We calculated the minimum direct gap and electron affinity of 7 sheets that contain tellurium with PBEsol. The runs were done in GPAW 26.7.0. The table below collects the results. The crystal structures were relaxed beforehand with rev-vdW-DF2.

| crystal | form | minimum direct gap (eV) | electron affinity (eV) |
|---|---|---|---|
| WMoTe4 | 2 layers | 0.99 | 3.767 |
| GeBiSbTe4 | single layer | 1.00 | 4.255 |
| WTe2 | turned 180°, Te over W | 1.06 | 3.683 |
| SnBiSbTe4 | turned 180°, Te over Sb | 0.44 | 4.406 |
| WMoTe3Se | 2 layers | 1.12 | 3.723 |
| WMoTe2Se2 | single layer | 1.27 | 3.685 |
| MoTe2 | 4 layers | 1.04 | 4.053 |

The electron affinity spans from 3.683 eV for WTe2 to 4.406 eV for SnBiSbTe4. In most cases, the crystals with a larger electron affinity have a smaller minimum direct gap. Compare GeBiSbTe4 with WMoTe4. The electron affinity is larger for GeBiSbTe4 (4.255 eV against 3.767 eV). The minimum direct gap is larger for GeBiSbTe4 (1.00 eV against 0.99 eV). The 4 crystals that contain tungsten have a mean electron affinity of 3.715 eV. The remaining crystals average 4.238 eV.